# Crystals that contain cadmium: effective hole mass and effective electron mass

The table lists the effective hole mass and effective electron mass of 13 crystals that contain cadmium, as calculated with PBE in GPAW 26.7.0.

```
crystal	hole mass (mₑ)	electron mass (mₑ)
CdSi2PbO7 (C2)	1.643	0.362
HfCdO3 (R32)	1.570	0.332
CdPbSe2 (P-4m2)	0.686	0.309
CdP2 (Pna2_1)	0.551	0.537
MgCd3S4 (P-43m)	0.414	0.170
In2CdSe4 (I-4)	0.279	0.119
Cd4SeS3 (P-43m)	0.245	0.098
Zn3CdSe4 (Amm2)	0.204	0.080
Li2ZnCdP2 (R3m)	0.193	0.098
Zn4CdTe4S (Imm2)	0.191	0.085
Mg3CdHg2Te6 (Pm)	0.147	0.059
CdSe (zinc blende)	0.143	0.052
CdSiAs2 (I-42d)	0.077	0.038
```

The largest effective hole mass in the table is found for CdSi2PbO7 (1.643 mₑ), the smallest for CdSiAs2 (0.077 mₑ). When the crystals are compared by effective hole mass, those with the larger values are mostly found to have a larger effective electron mass too. HfCdO3 and CdP2 go against this. Although the effective hole mass of HfCdO3 (1.570 mₑ) is larger than that of CdP2 (0.551 mₑ), a smaller effective electron mass is obtained for HfCdO3: 0.332 mₑ against 0.537 mₑ.